**Crystals of space group P-4m2: shear modulus and Debye temperature**

11 crystals of space group P-4m2. Columns: shear modulus and Debye temperature. Values calculated with MACE-MPA-0, run in MACE.

\begin{tabular}{lrr}
\hline
crystal & shear modulus (GPa) & elastic Debye temperature (K) \\
\hline
GeC3 & 157 & 880.42 \\
AlInB2N4 & 110 & 746.15 \\
CrMo5Si2 & 115 & 505.65 \\
Fe3Co2Pt7 & 103 & 348.49 \\
FeNi3Pt4 & 82 & 322.29 \\
Al3CuP2Te2 & 28 & 306.23 \\
Mn2Ni3Au3 & 52 & 279.83 \\
MgZn2HgTe4 & 16 & 175.96 \\
CdFeTe2 & 14 & 167.36 \\
Eu3LuCd2Hg2 & 20 & 161.97 \\
NbGe2Sn & 4 & 99.14 \\
\hline
\end{tabular}

Of all entries, GeC3 has the highest Debye temperature and NbGe2Sn the lowest (880.42 K and 99.14 K). Where the Debye temperature is higher, the shear modulus is mostly higher too. Counterexample: Debye temperature of AlInB2N4 is higher than that of CrMo5Si2 (746.15 K, 505.65 K), yet the shear modulus of AlInB2N4 is lower (110 GPa, 115 GPa).